The table lists the formation energy, density, transverse speed of sound and longitudinal speed of sound of 17 crystals that contain aluminium, calculated with PET-OMat-S in UPET.

| crystal | formation energy (eV/atom) | density (g/cm³) | transverse speed of sound (km/s) | longitudinal speed of sound (km/s) |
|---|---|---|---|---|
| Sc2AlN3 (C2/c) | −1.64 | 4.143 | 5.985 | 9.90 |
| Al5Rh4Ir (P4/m) | −1.06 | 9.056 | 3.227 | 5.96 |
| Al8P3N5 (P3m1) | −0.87 | 2.846 | 4.299 | 8.23 |
| Al6Ni3PtRu2 (Cm) | −0.74 | 7.825 | 3.080 | 5.91 |
| Al2CuPt (P4/mmm) | −0.59 | 9.213 | 2.187 | 4.77 |
| Al6As5P (Cm) | −0.50 | 3.403 | 3.465 | 6.05 |
| Al6SbP5 (P3m1) | −0.50 | 2.735 | 3.829 | 6.81 |
| AlGa5As2P4 (Cm) | −0.41 | 4.128 | 3.316 | 5.65 |
| Al3Co (P6_3/mmc) | −0.40 | 4.104 | 3.637 | 6.92 |
| Al8BiAs7 (Pmm2) | −0.38 | 4.001 | 3.046 | 5.29 |
| Mn2AlCo4Ge (P4/nmm) | −0.33 | 7.934 | 3.590 | 6.63 |
| Al2In4As3P3 (Cm) | −0.32 | 4.450 | 2.659 | 4.76 |
| Al2NiCu (P2/m) | −0.27 | 5.635 | 3.008 | 5.95 |
| Al3Ni12Hg (P4/mmm) | −0.26 | 8.721 | 2.857 | 5.58 |
| Al3Fe5 (Cmmm) | −0.25 | 6.436 | 3.599 | 6.22 |
| MnAlInNi (P4mm) | −0.19 | 7.349 | 2.817 | 4.98 |
| Al2InSb2As (P3m1) | −0.19 | 4.500 | 2.399 | 4.28 |

Crystals with a higher longitudinal speed of sound tend to have a higher transverse speed of sound. Al2NiCu and AlGa5As2P4 run against this tendency: Al2NiCu has the higher longitudinal speed of sound (5.95 km/s against 5.65 km/s), yet its transverse speed of sound is lower (3.008 km/s against 3.316 km/s). The transverse speed of sound ranges from 2.187 km/s for Al2CuPt to 5.985 km/s for Sc2AlN3. Averaged over the 3 crystals that contain indium, the transverse speed of sound is 2.625 km/s, against 3.509 km/s for the rest.